### Computed substitution energy, distance to the site's neighbours and change in volume per atom across point defects in crystals that contain silicon

Below are the substitution energy, distance to the site's neighbours and change in volume per atom for 9 point defects in crystals that contain silicon, calculated with r2SCAN+rVV10 as implemented in the unnamed plane-wave code.

| crystal | crystal structure | defect | substitution energy (eV) | mean distance to neighbours (Å) | change in volume (%) |
|---|---|---|---|---|---|
| WSi2 | P6_222 | Bi-doped, cell of 27 atoms | 5.21 | 2.7591 | 4.231 |
| CoSi | P2_13 | Au-doped, cell of 32 atoms | 3.10 | 2.6139 | 3.072 |
| CuRh2Si | Heusler | Zn-doped, cell of 32 atoms | −0.75 | 2.5179 | 0.293 |
| CoSi2 | fluorite | Ga-doped, cell of 24 atoms | 2.26 | 2.4866 | 3.222 |
| NiSi2 | fluorite | Sb-doped, cell of 24 atoms | 2.02 | 2.4553 | 4.416 |
| ThOs2Si2 | I4/mmm | Co-doped, cell of 25 atoms | 0.21 | 2.3514 | −0.989 |
| Co4RuSi10 | Immm | Fe-doped, cell of 30 atoms | 0.90 | 2.3249 | 0.108 |
| Si3PbC4 | P3m1 | Ta-doped, cell of 32 atoms | −3.60 | 2.0525 | −1.546 |
| ZrSiO4 | I4_1/amd | Ge-doped, cell of 36 atoms | 3.98 | 1.7245 | 1.286 |

Looking at the change in volume per atom, the extremes are Sb-doped NiSi2 at 4.416 % and Ta-doped Si3PbC4 at −1.546 %. On the whole, a higher substitution energy goes along with a larger change in volume per atom in this set. One pair that goes against the trend is Ge-doped ZrSiO4 and Sb-doped NiSi2. The substitution energy is 3.98 eV for Ge-doped ZrSiO4 and 2.02 eV for Sb-doped NiSi2, while the change in volume per atom is 1.286 % and 4.416 %, so the change in volume per atom of Ge-doped ZrSiO4 is smaller despite its higher substitution energy. Each defect is neutral, and its energy is computed for atoms exchanged with the pure elements.